## The maximum shift of a host atom and defect formation energy of point defects in crystals that contain tungsten

Calculations with the unnamed code at the r2SCAN level furnish the maximum shift of a host atom and defect formation energy of the 9 point defects in crystals that contain tungsten collected in the following table.

```
crystal	crystal structure	defect	max. shift of a host atom (Å)	defect formation energy (eV)
W2B	I4/mcm	N interstitial, cell of 25 atoms	0.293	2.6
WMoSi2Ge2	Cmmm	Ge vacancy, cell of 35 atoms	0.250	1.6
Ti3WSi8	Amm2	W-on-Ti antisite (site 2 of 2), cell of 36 atoms	0.225	2.2
W2C	Pbcn	C interstitial, cell of 25 atoms	0.164	1.8
W3Mo2N5	Cm	W vacancy (site 3 of 3), cell of 29 atoms	0.144	-2.3
Nb5W2	I4/mmm	Nb vacancy (site 2 of 3), cell of 34 atoms	0.090	4.0
NbW2S6	–	S vacancy (next to 2 Nb and 1 W), sheet, cell of 26 atoms	0.086	3.2
V4W3	I4/mmm	W vacancy (14-fold site), cell of 34 atoms	0.072	3.7
VWSi2Ge2	Amm2	V-on-W antisite, cell of 36 atoms	0.041	-0.4
```

No crystal in the table exceeds the Nb vacancy in Nb5W2 in defect formation energy (4.0 eV), and none falls below the W vacancy in W3Mo2N5 (-2.3 eV). Knowing the maximum shift of a host atom of a crystal in this set would tell one little about its defect formation energy. The defects are neutral, and their energies refer to atoms exchanged with the pure elements.